The table lists the distance to the site's neighbours and change in volume per atom of 8 point defects in crystals that contain tin. All values were calculated with r2SCAN in the unnamed plane-wave code.

```
crystal   crystal structure                      defect  mean distance to neighbours (Å)  change in volume (%)
GeSn                   Imm2                      20% In                             2.75                 -0.51
Si3Sn                P2_1/m  Ga-doped, cell of 32 atoms                             2.48                 -1.56
Zr5Sn2C3               R-3m   B-doped, cell of 30 atoms                             2.38                  0.90
CaRu4Sn6              I-42m  Bi-doped, cell of 33 atoms                             2.71                  0.51
Y3SnC                 Pm-3m  In-doped, cell of 40 atoms                             3.45                  0.17
Pt2Sn3             P6_3/mmc                    16.7% Ga                             2.97                 -3.51
Ca3SnO                Pm-3m  Si-doped, cell of 40 atoms                             3.36                 -0.92
SiSn6O8               F-43m  Li-doped, cell of 30 atoms                             1.87                 -4.10
```

In-doped Y3SnC has the largest distance to the site's neighbours, with 3.45 Å. Li-doped SiSn6O8 has the smallest, with 1.87 Å. The distance to the site's neighbours does not tell us much about the change in volume per atom here.